# Computed values of transverse speed of sound and density for crystals of space group Cm that contain antimony

The table below lists the transverse speed of sound and density of 10 crystals of space group Cm that contain antimony, as I calculated them with PET-MAD-S 1.6 in UPET 0.3.1.

```
crystal         transverse speed of sound (km/s)  density (g/cm³)
AlGa4In2AuSb8                              1.912             5.81
Al2GaCd3Sb3Te3                             1.974             5.22
GaIn4Sb5                                   2.002             5.61
In4SbAsP2                                  2.193             5.22
Al2Ga3InSb6                                2.325             5.10
Al3GaBi2SbP                                2.386             5.33
Ga4SbAsP2                                  2.887             4.87
Al3Ga3SbAs3P2                              3.109             4.21
Al4SbAsP2                                  3.409             3.28
B4SbAsP2                                   5.130             4.59
```

Of the crystals listed, B4SbAsP2 has the highest transverse speed of sound (5.130 km/s) and AlGa4In2AuSb8 the lowest transverse speed of sound (1.912 km/s). Crystals with a higher density mostly have a lower transverse speed of sound. The tendency does not hold for Al3GaBi2SbP and Al2GaCd3Sb3Te3. The density of Al3GaBi2SbP is higher (5.33 g/cm³ against 5.22 g/cm³), but its transverse speed of sound (2.386 km/s) is higher than that of Al2GaCd3Sb3Te3 (1.974 km/s).